Computed densities of states near the Fermi level of crystals that contain titanium

The following table gives the densities of states near the Fermi level of 11 crystals that contain titanium. The values are results of r2SCAN calculations carried out in GPAW. Structural relaxation preceded these calculations and was done with PBE. Only the mean atomic mass is not a computed value. It is given by the formula of each crystal.

```
crystal        structure  DOS within 0.2 eV of the Fermi level (states/eV per atom)  mean atomic mass (u)
TiW               P4/mmm                                                      0.861                 115.9
TiTaSiGe          Pmn2_1                                                      0.564                  82.4
TiAl2Ru2W           Imm2                                                      1.126                  81.3
TiNbGe2             Cmmm                                                      0.498                  71.5
Ti2NiPtSi4            Pm                                                      0.556                  57.7
TiNb2C3            P-3m1                                                      0.324                  45.0
Ti3CoSi3Ge            Pm                                                      0.545                  44.9
TiFeP       half-Heusler                                                      0.431                  44.9
Ti3MoSi4              Pm                                                      0.538                  44.0
ScTi2AlO6         P4/mmm                                                      0.461                  26.4
TiH2              I4/mmm                                                      0.354                  16.6
```

The mean atomic mass and the density of states near the Fermi level broadly go together: crystals whose mean atomic mass is higher mostly have a higher density of states near the Fermi level. A departure from this is found for TiNb2C3 and Ti3MoSi4. Although the mean atomic mass of TiNb2C3 is higher (45.0 u versus 44.0 u), its density of states near the Fermi level is lower (0.324 states/eV per atom versus 0.538 states/eV per atom). Another exception is found for TiNbGe2 and Ti3CoSi3Ge. The mean atomic mass of TiNbGe2 (71.5 u) is higher than that of Ti3CoSi3Ge (44.9 u), whereas the density of states near the Fermi level of TiNbGe2, at 0.498 states/eV per atom, is lower than the 0.545 states/eV per atom obtained for Ti3CoSi3Ge. No crystal in the table exceeds TiAl2Ru2W in density of states near the Fermi level (1.126 states/eV per atom), and none falls below TiNb2C3 (0.324 states/eV per atom).